**Calculated mean nearest-neighbour distances of crystals of two elements**

The table lists the mean nearest-neighbour distances of 18 crystals of two elements, calculated with CHGNet 0.3.0 in the chgnet package. The mean atomic mass needs no calculation beyond the formula itself.

```
crystal,structure,mean nearest-neighbour distance (Å),mean atomic mass (u)
BeO,zinc blende,1.657,12.51
SiC2,P3m1,1.711,17.37
Cu4O3,I4_1/amd,1.880,43.17
HfO2,I4_1/amd,2.067,70.16
SnO2,rutile,2.090,50.24
CuBr,zinc blende,2.465,71.72
FeNi,Cccm,2.507,57.27
LaNi5,P6/mmm,2.521,72.06
SiSn,wurtzite,2.622,73.40
IrRu2,CdI2 type,2.678,131.45
Ti3Sb,Pm-3n,2.691,66.34
WMo,Imma,2.749,139.90
MgPd,CsCl type,2.760,65.36
PdPt,P4/mmm,2.760,150.75
PtIr,R-3m,2.765,193.65
Ag3Pt,Cu3Au type,2.894,129.67
CaAu5,F-43m,2.944,170.82
AlSb,P4/mmm,3.115,74.37
```

The extremes of mean nearest-neighbour distance are AlSb with 3.115 Å and BeO with 1.657 Å. The mean atomic mass and the mean nearest-neighbour distance tend to rise together.

Compare SiSn with MgPd: the mean atomic mass is 73.40 u and 65.36 u respectively, so SiSn has the higher mean atomic mass, yet its mean nearest-neighbour distance is smaller (2.622 Å against 2.760 Å). Likewise, PdPt and AlSb do not follow the pattern. PdPt has the higher mean atomic mass, 150.75 u against 74.37 u. Its mean nearest-neighbour distance, however, is smaller than the one obtained for AlSb: 2.760 Å compared with 3.115 Å.